# Single layers: ionisation energy and band gap

The table below gives the ionisation energy and band gap of 12 single layers. All values were obtained from HSE06 calculations carried out in VASP 6.6.1. The geometries were taken from earlier relaxations performed with PBEsol.

| crystal | ionisation energy (eV) | band gap (eV) |
|---|---|---|
| LuCl3 | 9.360 | 6.9 |
| Mg3BrCl5 | 8.790 | 7.0 |
| ZnCdCl4 | 8.738 | 5.7 |
| MgHgCl4 | 8.447 | 4.2 |
| ZrHf2S6 | 6.908 | 2.0 |
| ZrHf2SeS5 | 6.722 | 1.8 |
| Pt3TeSe3S2 | 6.143 | 2.0 |
| Hf3Se5S | 6.087 | 1.3 |
| Sc2ZnSe4 | 5.749 | 1.8 |
| GeSnBi4Se8 | 5.700 | 0.9 |
| CdH2O2 | 5.480 | 3.8 |
| CdBiSbTe4 | 5.243 | 1.0 |

Broadly speaking, the ionisation energy follows the band gap: where one is larger, the other is usually higher. CdH2O2 and ZrHf2SeS5 depart from this pattern: with 3.8 eV against 1.8 eV, CdH2O2 has the larger band gap, yet its ionisation energy of 5.480 eV is lower than the 6.722 eV found for ZrHf2SeS5. The highest ionisation energy in the table is that of LuCl3 (9.360 eV), and the lowest is that of CdBiSbTe4 (5.243 eV). The 4 crystals that contain chlorine have a mean ionisation energy of 8.834 eV, compared with 6.004 eV for the remainder.